For 11 crystals of three elements, the density of states near the Fermi level, density and mean nearest-neighbour distance were calculated with PBE using GPAW, and the results are collected in the following table. The mean atomic mass follows from the chemical formula alone and is not a result of the calculations.

| crystal | DOS within 0.2 eV of the Fermi level (states/eV per atom) | density (g/cm³) | mean nearest-neighbour distance (Å) | mean atomic mass (u) |
|---|---|---|---|---|
| TaNbV (Imma) | 0.99 | 10.63 | 2.7494 | 108 |
| CuAg5Sn2 (Pm) | 0.28 | 9.36 | 2.9108 | 105 |
| Fe2CoNi (Cmcm) | 0.85 | 8.23 | 2.4288 | 57 |
| TiFeSb (half-Heusler) | 0.94 | 7.07 | 2.5812 | 75 |
| Fe3CoB4 (Pm) | 0.69 | 7.02 | 1.9629 | 34 |
| TiTaO4 (I-4m2) | 0.69 | 6.37 | 2.0077 | 49 |
| SiGe2Pb (Cm) | 0.09 | 5.82 | 2.5114 | 95 |
| CaZn2Sb2 (P-3m1) | 0.04 | 5.29 | 2.8165 | 83 |
| SiSn2C (R3m) | 0.21 | 5.27 | 2.1720 | 69 |
| GaIn2S3 (Immm) | 0.32 | 5.04 | 2.7366 | 66 |
| MnSnS3 (R3) | 0.28 | 4.25 | 2.4244 | 54 |

Where the mean atomic mass is higher, the mean nearest-neighbour distance is mostly larger too. Against this trend, SiGe2Pb has a higher mean atomic mass than GaIn2S3 (95 u and 66 u), but a mean nearest-neighbour distance that is smaller, 2.5114 Å as opposed to 2.7366 Å.